# Table of Young's modulus and lattice parameter a for crystals of space group I-42m

The Young's modulus and lattice parameter a of 10 crystals of space group I-42m were obtained from PBEsol calculations run in SIESTA, and the results are tabulated here.

| crystal | Young's modulus (GPa) | a (Å) |
|---|---|---|
| GaCu2BS4 | 117.8 | 5.0004 |
| Li3PO4 | 100.9 | 4.3603 |
| GaTlCu2S4 | 68.9 | 5.5088 |
| SrLi2GeS4 | 63.2 | 6.5553 |
| InCd2CuS4 | 59.3 | 5.6506 |
| CdAg2SiS4 | 44.8 | 5.5289 |
| LiMg2AlSe4 | 40.6 | 5.9454 |
| Mg2AlAgSe4 | 39.3 | 6.0053 |
| Mg2AlAgTe4 | 35.3 | 6.4060 |
| NaMg2AlTe4 | 23.1 | 6.7656 |

The highest Young's modulus in the table, 117.8 GPa, was found for GaCu2BS4. The lowest, 23.1 GPa, was found for NaMg2AlTe4. Where the Young's modulus was higher, the lattice parameter a was usually smaller. One counterexample was SrLi2GeS4, whose Young's modulus of 63.2 GPa was higher than that of LiMg2AlSe4, at 40.6 GPa. Its lattice parameter a, 6.5553 Å, was nevertheless larger than the 5.9454 Å found for LiMg2AlSe4.